## Change in volume per atom, distance to the site's neighbours and substitution energy across lead-doped crystals

Using UPET 0.3.1 with PET-OMat-S, we computed the change in volume per atom, distance to the site's neighbours and substitution energy of 18 lead-doped crystals. The table summarizes the results.

```
crystal,crystal structure,defect,change in volume (%),mean distance to neighbours (Å),substitution energy (eV)
Al7Cu,P2/m,"Pb-doped, cell of 32 atoms",3.8,2.995,1.586
Al3GaSb4,R3m,"Pb-doped, cell of 32 atoms",2.2,2.935,0.989
FeNi3,Cu3Au type,"Pb-doped, cell of 32 atoms",3.5,2.637,2.130
TiS,WC type,"Pb-doped, cell of 36 atoms",4.0,2.707,5.030
AlNi,CsCl type,"Pb-doped, cell of 32 atoms",3.0,2.633,3.086
Al6Ga,R-3m,"Pb-doped, cell of 28 atoms",4.3,2.990,1.478
ScBiTeO2,I4mm,"Pb-doped, cell of 25 atoms",0.6,2.487,-0.187
Hf2Ru2AsP,P-6,"Pb-doped, cell of 36 atoms",1.9,2.840,3.016
Fe3Pt,Cu3Au type,"Pb-doped, cell of 32 atoms",1.3,2.715,2.242
GaPt5P,P4/mmm,"Pb-doped, cell of 28 atoms",2.3,2.909,1.638
Li3N,P6/mmm,"Pb-doped, cell of 32 atoms",2.7,2.535,1.928
Ti3In,P6_3/mmc,"Pb-doped, cell of 24 atoms",0.4,2.984,0.300
ScAlO3,R32,"Pb-doped, cell of 40 atoms",3.9,2.321,6.478
MnPt3,Cu3Au type,"Pb-doped, cell of 32 atoms",2.2,2.873,1.444
AlNi2AuSb2,R3m,"Pb-doped, cell of 24 atoms",0.9,2.620,0.769
ThNi2Ge2,I4/mmm,"Pb-doped, +0.75% biaxial strain in the (001) plane, cell of 25 atoms",1.8,2.677,1.478
Li2InPd,F-43m,"Pb-doped, cell of 32 atoms",0.7,2.817,0.277
InGaZnO4,R3m,"Pb-doped, cell of 28 atoms",4.8,2.191,3.679
```

The highest substitution energy in the table belongs to Pb-doped ScAlO3 (6.478 eV), the lowest to Pb-doped ScBiTeO2 (-0.187 eV). Looking across the table, change in volume per atom and substitution energy mostly move together, a larger change in volume per atom usually meaning a higher substitution energy. Pb-doped Al6Ga runs against this trend: its change in volume per atom is larger than that of Pb-doped Hf2Ru2AsP (4.3 % against 1.9 %), yet its substitution energy, at 1.478 eV, is lower than the 3.016 eV of Pb-doped Hf2Ru2AsP. Averaged over the 3 entries that contain oxygen, the substitution energy is 3.323 eV. For the rest it is 1.826 eV. For the defect energies, atoms are exchanged with the pure elements, and every defect is neutral.